This table gives the electron affinity, mean nearest-neighbour distance, minimum direct gap and surface energy for 11 films with (010) faces. The values come from calculations with PBEsol, done in VASP 6.6.1.

```
crystal             crystal structure    film  electron affinity (eV)  mean nearest-neighbour distance (Å)  minimum direct gap (eV)  surface energy (J/m²)
Al2GaN3(010)                     Imm2   4.7 Å                     3.9                                 1.83                    2.109                   2.52
La2MgTiO6(010)                 P2_1/c  11.1 Å                     2.9                                 2.02                    3.025                   1.17
Si4GeC3(010)                       Cm   6.4 Å                     4.3                                 1.89                    1.085                   1.17
MgSiP2(010)                    Pna2_1  12.1 Å                     4.0                                 2.28                    1.747                   0.75
Al2GaIn3As3P3(010)                 Cm  12.3 Å                     4.1                                 2.42                    1.293                   0.74
HfTiO4(010)                        Pc   5.3 Å                     4.2                                 1.87                    3.804                   0.68
Sc2S3(010)                       C2/m   5.5 Å                     3.9                                 2.46                    1.439                   0.66
AlIn2As2P(010)                   Imm2   6.2 Å                     4.6                                 2.52                    0.902                   0.65
Ca2ZrSnS6(010)                 P2_1/c   7.0 Å                     4.6                                 2.47                    1.336                   0.59
Ga2InSb2P(010)                   Imm2   4.3 Å                     4.3                                 2.52                    0.216                   0.49
AlGaInSb3(010)                     Cm  19.9 Å                     4.1                                 2.68                    0.530                   0.49
```

The table shows an inverse link. A larger mean nearest-neighbour distance mostly comes with a lower surface energy. La2MgTiO6(010) does not fit the pattern when set beside HfTiO4(010). Its mean nearest-neighbour distance is larger (2.02 Å against 1.87 Å). Its surface energy is higher (1.17 J/m² against 0.68 J/m²).